# Elastic constant C33, elastic constant C12 and Young's modulus across crystals that contain sulfur

Here we give calculated elastic constant C33, elastic constant C12 and Young's modulus for 13 crystals that contain sulfur. All values come from PBEsol runs in the unnamed code.

| crystal | C33 (GPa) | C12 (GPa) | Young's modulus (GPa) |
|---|---|---|---|
| WS3 (P4/ncc) | 12.8 | 32.56 | 49.93 |
| ScNbS4 (I-4) | 22.8 | 2.86 | 13.52 |
| Cu2PS4 (I-42m) | 75.5 | 33.42 | 44.10 |
| Cd2HgS3 (P3m1) | 94.8 | 49.75 | 46.80 |
| MgZnSeS (P3m1) | 98.5 | 48.88 | 56.07 |
| ZnCuS2 (P-4m2) | 107.8 | 57.76 | 64.31 |
| AgBS2 (I-42d) | 116.4 | 92.16 | 68.68 |
| Zn2Hg2SeS3 (P3m1) | 119.3 | 49.61 | 58.08 |
| Cu6TeSeS4 (P3m1) | 128.6 | 78.90 | 37.78 |
| Cd2SeS (P4/mmm) | 133.2 | 62.01 | 90.10 |
| Zn2SeS (P4/mmm) | 142.7 | 65.11 | 112.52 |
| HfSF2 (P4/mmm) | 340.8 | 10.86 | 122.54 |
| VWCS (R3m) | 358.0 | 90.66 | 235.19 |

On the whole, entries whose Young's modulus is higher also show a higher elastic constant C33. MgZnSeS runs against this trend: its Young's modulus is higher than that of Cu6TeSeS4 (56.07 GPa against 37.78 GPa), yet its elastic constant C33, at 98.5 GPa, is lower than the 128.6 GPa of Cu6TeSeS4. Of all entries, VWCS has the highest Young's modulus, at 235.19 GPa, and ScNbS4 the lowest, at 13.52 GPa.